The table below lists the maximum atomic spin moment and maximum gap near the Fermi level of 10 point defects in crystals that contain magnesium, all calculated with SCAN in VASP. Before the calculations, the structures were relaxed with a different method, r2SCAN.

```
crystal	crystal structure	defect	max. spin moment of an atom (μB)	max. gap near the Fermi level (eV)
Mg2ZnCdS2O2	Pm	25% N	0.5	0.31
MgCdS2	P3m1	P-doped, cell of 36 atoms	0.3	1.51
MgTe	wurtzite	Li interstitial, cell of 37 atoms	0.1	2.14
MgZn2O3	Imm2	25% Mn	4.4	0.64
MgSiO3	Cmcm	25% Bi	0.4	3.05
MgV2O6	C2/m	Mg-on-V antisite, cell of 27 atoms	0.4	1.70
Mg3In2SiO8	Cm	In vacancy (site 1 of 2), cell of 27 atoms	0.6	2.19
CaMgF4	I4_1md	Au-doped, cell of 24 atoms	0.7	2.08
Mg4TeSe3	P-43m	Mg vacancy, cell of 31 atoms	0.3	2.13
Mg2SiO4	Cmc2_1	B-doped, cell of 42 atoms	0.6	3.90
```

The maximum gap near the Fermi level is largest for B-doped Mg2SiO4 (3.90 eV) and smallest for Mg2ZnCdS2O2 with 25% N (0.31 eV). Within this table, the maximum atomic spin moment and the maximum gap near the Fermi level show no clear relation to each other. The 3 crystals that contain silicon have a mean maximum gap near the Fermi level of 3.05 eV, compared with 1.50 eV for the others.